Density of states near the Fermi level, net spin moment per atom and volume per atom calculated for crystals of space group P-6m2

The table gives the density of states near the Fermi level, net spin moment per atom and volume per atom calculated for 9 crystals of space group P-6m2. The calculations were performed with VASP at the PBE level.

```
crystal	DOS within 0.2 eV of the Fermi level (states/eV per atom)	net moment per atom (μB)	volume per atom (Å³)
Ti2TaN3	0.6	0.2	10.27
Li2MnZnO4	0.5	0.4	10.42
AlCo3	0.8	1.0	11.55
Co3Rh	1.0	1.4	11.91
InCo4P	1.5	0.5	12.29
Ru4SiGe	1.3	0.3	13.85
Mn6InSn	1.1	1.4	13.99
Mn2PI	0.7	1.9	20.03
Cr2BiSb	0.6	1.5	21.82
```

- On the whole, crystals with a larger net spin moment per atom are found to have a larger volume per atom.
- This tendency does not hold for AlCo3 and Ru4SiGe. Although AlCo3 has the larger net spin moment per atom of the two (1.0 μB against 0.3 μB), its volume per atom, 11.55 Å³, is smaller than that of Ru4SiGe, 13.85 Å³.
- Of all entries, Cr2BiSb shows the largest volume per atom (21.82 Å³) and Ti2TaN3 the smallest (10.27 Å³).

As is common for PBE, the calculated volumes tend to be slightly too large and the densities slightly too low.